Below you'll find 10 phosphorus vacancies with their defect formation energy, maximum shift of a host atom and outward shift of the neighbours. These are calculated values. The method was PET-OMat-S, run in UPET.

```
crystal   crystal structure                                               defect  defect formation energy (eV)  max. shift of a host atom (Å)  mean outward shift of neighbours (Å)
GaInP2                  R3m  P vacancy (next to 1 Ga and 3 In), cell of 27 atoms                          1.72                            0.4                                -0.167
In5As2P3               Imm2            P vacancy (site 2 of 2), cell of 29 atoms                          2.09                            0.2                                -0.143
In3SbPN                P3m1                          P vacancy, cell of 23 atoms                          1.50                            0.3                                -0.308
Ga2BP3                   Cc            P vacancy (site 1 of 3), cell of 35 atoms                          2.70                            0.5                                 0.448
AlP             zinc blende                          P vacancy, cell of 31 atoms                          3.86                            0.1                                -0.093
B2PN                    R3m                          P vacancy, cell of 27 atoms                          2.07                            0.4                                -0.163
Nb2PC              P6_3/mmc                          P vacancy, cell of 31 atoms                          1.93                            0.0                                 0.036
Ga2InP3              Cmc2_1            P vacancy (site 3 of 3), cell of 23 atoms                          3.04                            0.5                                -0.067
AlGa4P5                Imm2  P vacancy (next to 2 Al and 2 Ga), cell of 29 atoms                          3.46                            0.2                                -0.134
MgSiP2                I-42d                          P vacancy, cell of 31 atoms                          2.75                            0.4                                -0.212
```

The 4 crystals that contain gallium have a mean maximum shift of a host atom of 0.4 Å. The others average 0.2 Å. I see no clear relation between outward shift of the neighbours and maximum shift of a host atom in this table.

Each defect is neutral. Its energy is for atoms exchanged with the pure elements.